For 6 crystals that contain calcium, I ran PBEsol+D3(BJ) calculations in SIESTA 5.4.2 and collected the volume per atom and effective electron mass in the table below. The calculations do not produce the mean atomic mass. It is taken from the formula.

| crystal | structure | volume per atom (Å³) | electron mass (mₑ) | mean atomic mass (u) |
|---|---|---|---|---|
| Ca4Bi2O | I4/mmm | 24.7 | 0.170 | 85 |
| CaMgS2 | P4/mmm | 19.5 | 0.327 | 32 |
| CaMg2As2 | P-3m1 | 22.2 | 0.344 | 48 |
| CaSO4 | F-43m | 25.2 | 0.523 | 23 |
| SrCa2P2O8 | R-3m | 11.3 | 1.115 | 28 |
| CaSi6N8 | Imm2 | 11.5 | 1.323 | 21 |

The effective electron mass and the mean atomic mass tend to move in opposite directions in this table. CaMg2As2 and CaMgS2 go against this: the effective electron mass of CaMg2As2 is larger (0.344 mₑ against 0.327 mₑ), yet its mean atomic mass is higher (48 u against 32 u).